**Films with (010) faces that contain selenium compared by mean nearest-neighbour distance and surface energy**

The following 9 films with (010) faces that contain selenium were calculated with PET-OMat-S, using UPET. For each crystal the table shows the mean nearest-neighbour distance and surface energy.

```json
[
  {"crystal": "CuSe2(010)", "crystal structure": "Pnnm", "film": "12.2 Å", "mean nearest-neighbour distance (Å)": 2.4363, "surface energy (J/m²)": 0.12},
  {"crystal": "ZnCd3Te2Se2(010)", "crystal structure": "Cm", "film": "8.9 Å", "mean nearest-neighbour distance (Å)": 2.6077, "surface energy (J/m²)": 0.19},
  {"crystal": "BiSb3Te3Se3(010)", "crystal structure": "Cm", "film": "8.3 Å", "mean nearest-neighbour distance (Å)": 2.7083, "surface energy (J/m²)": 0.20},
  {"crystal": "Sc2GeTe2Se2(010)", "crystal structure": "Imm2", "film": "8.5 Å", "mean nearest-neighbour distance (Å)": 2.6818, "surface energy (J/m²)": 0.22},
  {"crystal": "ZnCd2SeS2(010)", "crystal structure": "Imm2", "film": "4.1 Å", "mean nearest-neighbour distance (Å)": 2.4097, "surface energy (J/m²)": 0.26},
  {"crystal": "Ge2Sn2Te3Se(010)", "crystal structure": "Cm", "film": "6.5 Å", "mean nearest-neighbour distance (Å)": 2.7350, "surface energy (J/m²)": 0.33},
  {"crystal": "InCuSeS(010)", "crystal structure": "Cc", "film": "8.1 Å", "mean nearest-neighbour distance (Å)": 2.3575, "surface energy (J/m²)": 0.34},
  {"crystal": "Mg3Se2S(010)", "crystal structure": "Cmc2_1", "film": "3.6 Å", "mean nearest-neighbour distance (Å)": 2.4227, "surface energy (J/m²)": 0.35},
  {"crystal": "Rb2Pd3Se4(010)", "crystal structure": "Fddd", "film": "8.5 Å", "mean nearest-neighbour distance (Å)": 2.6771, "surface energy (J/m²)": 0.62}
]
```

Sorting the table by mean nearest-neighbour distance does not bring the surface energy into any recognizable order. The mean nearest-neighbour distance ranges from 2.3575 Å for InCuSeS(010) to 2.7350 Å for Ge2Sn2Te3Se(010). With mean nearest-neighbour distances of 2.6818 Å and 2.6771 Å, Sc2GeTe2Se2(010) and Rb2Pd3Se4(010) are hardly different in this respect. Their surface energies, 0.22 J/m² and 0.62 J/m², are clearly apart.